## Crystals that contain magnesium: band gap, electronic permittivity, volume per atom and density

Here we look at 13 crystals that contain magnesium. Their band gap, electronic permittivity, volume per atom and density were calculated with PBEsol, using Quantum ESPRESSO 7.5, and are collected in the table.

| crystal | band gap (eV) | electronic relative permittivity | volume per atom (Å³) | density (g/cm³) |
|---|---|---|---|---|
| CaMgTe2 (P3m1) | 2.262 | 5.04 | 38.051 | 3.487 |
| Mg3CdF8 (C2/m) | 5.170 | 2.20 | 11.986 | 3.894 |
| MgAl2O4 (spinel) | 5.228 | 3.12 | 9.535 | 3.539 |
| Ca3MgF8 (Pm-3m) | 6.444 | 2.30 | 12.461 | 3.293 |
| MgZn2O3 (P-3m1) | 1.896 | 4.49 | 9.591 | 5.859 |
| MgBe2N2 (P-3m1) | 4.023 | 4.71 | 7.583 | 3.081 |
| CaMgF4 (P4/mmm) | 6.242 | 2.27 | 11.661 | 3.332 |
| Mg2TeSe (Cm) | 1.988 | 5.30 | 29.572 | 3.582 |
| LiMgN (Pnma) | 2.303 | 5.09 | 10.354 | 2.419 |
| MgZn3Se4 (I-42m) | 1.527 | 6.64 | 23.212 | 4.796 |
| MgF2 (P6_222) | 6.509 | 1.52 | 22.077 | 1.562 |
| MgIn2S4 (spinel) | 1.731 | 6.34 | 22.186 | 4.087 |
| MgSiN2 (Pna2_1) | 4.056 | 4.41 | 10.667 | 3.129 |

In this set, no crystal has an electronic permittivity above that of MgZn3Se4 (6.64), and none has one below that of MgF2 (1.52). Here the band gap and the electronic permittivity tend to move in opposite directions.

Check LiMgN and MgZn2O3 for yourself. LiMgN has the larger band gap (2.303 eV, against 1.896 eV for MgZn2O3), yet its electronic permittivity (5.09) is higher than that of MgZn2O3 (4.49). If we separate the 4 crystals that contain fluorine from the rest, the mean electronic permittivity is 2.07 for the first group and 5.02 for the second.